Films that contain silicon and their ionisation energy and minimum direct gap

The table that follows gathers 6 films that contain silicon together with their ionisation energy and minimum direct gap. The values are not measured but calculated, with HSE06 as implemented in Quantum ESPRESSO 7.5. The crystal structures used here had previously been relaxed with r2SCAN.

```
crystal,crystal structure,film,ionisation energy (eV),minimum direct gap (eV)
TiSi3C4(11-20),P3m1,4.7 Å,4.96,0.59
SiC(100),C2/m,10.0 Å,4.65,2.02
CrSi2(0001),P6_222,12.6 Å,4.23,0.55
TiSiO4(010),Cmmm,12.6 Å,8.77,2.62
SiO2(001),rutile,4.0 Å,8.08,4.15
La3SiI5(010),P-1,8.7 Å,4.22,1.00
```

Of the crystals in the table, SiO2(001) has the largest minimum direct gap, 4.15 eV, and CrSi2(0001) the smallest, 0.55 eV. I find that minimum direct gap and ionisation energy tend to rise together: where the minimum direct gap is larger, the ionisation energy is usually higher as well. I note an exception in SiC(100) and TiSi3C4(11-20). Although SiC(100) has a larger minimum direct gap (2.02 eV) than TiSi3C4(11-20) (0.59 eV), its ionisation energy of 4.65 eV is lower than the 4.96 eV found for TiSi3C4(11-20).